Effective hole masses of crystals of space group P4/mmm that contain oxygen

This table contains calculated values of the effective hole masses for 6 crystals of space group P4/mmm that contain oxygen. The calculations were made with PBEsol in Quantum ESPRESSO. Prior to these calculations, the structures had been relaxed with PBE. Unlike the other values, the mean atomic mass is obtained from the formula alone.

| crystal | mean atomic mass (u) | hole mass (mₑ) |
|---|---|---|
| K6IBrO2 | 47.34 | 1.2 |
| Na6IBrO2 | 37.67 | 1.3 |
| Cs6IBrO2 | 103.63 | 0.9 |
| ZrPbSeO2 | 81.88 | 0.2 |
| Ba2ZrTiO6 | 50.97 | 1.3 |
| TaAlPb2O6 | 71.83 | 0.5 |

Crystals with a higher mean atomic mass tend to have a smaller effective hole mass. Cs6IBrO2 does not follow this tendency. Compared with ZrPbSeO2, it has the higher mean atomic mass (103.63 u against 81.88 u), but the larger effective hole mass (0.9 mₑ against 0.2 mₑ). For the 3 crystals that contain bromine, the effective hole mass averages 1.1 mₑ. The remaining crystals average 0.7 mₑ.